Results for single layers that contain sulfur: electron affinity, ionisation energy and minimum direct gap

The table lists the electron affinity, ionisation energy and minimum direct gap of 13 single layers that contain sulfur, which I calculated with HSE06@PBE in GPAW 26.7.0. The calculations start from structures previously relaxed with rev-vdW-DF2.

| crystal | electron affinity (eV) | ionisation energy (eV) | minimum direct gap (eV) |
|---|---|---|---|
| Pb3SO6 | 3.011 | 6.751 | 3.8 |
| Ge4Se3S | 3.088 | 4.758 | 1.8 |
| GePbS3 | 3.357 | 6.450 | 3.1 |
| SnSO4 | 3.366 | 8.977 | 5.6 |
| Ge6Sn2Se5S3 | 3.399 | 4.920 | 1.7 |
| CdSnP2S6 | 3.444 | 6.067 | 2.9 |
| WS2 | 3.451 | 5.876 | 2.4 |
| MoS2 | 3.713 | 6.124 | 2.4 |
| PtS2 | 4.332 | 6.990 | 2.8 |
| PtSnSe2S2 | 4.513 | 5.958 | 1.8 |
| GaSBr | 4.690 | 6.962 | 2.4 |
| ZrSeS | 4.698 | 6.316 | 2.4 |
| Ge2Sb2S5 | 4.749 | 5.719 | 1.0 |

- In general, where the ionisation energy is higher, the minimum direct gap tends to be larger too.
- This does not hold for GaSBr and CdSnP2S6. With 6.962 eV against 6.067 eV, GaSBr has the higher ionisation energy, yet its minimum direct gap is smaller: 2.4 eV against 2.9 eV.
- Taking the 4 crystals that contain germanium separately, I get a mean minimum direct gap of 1.9 eV. The other crystals average 2.9 eV.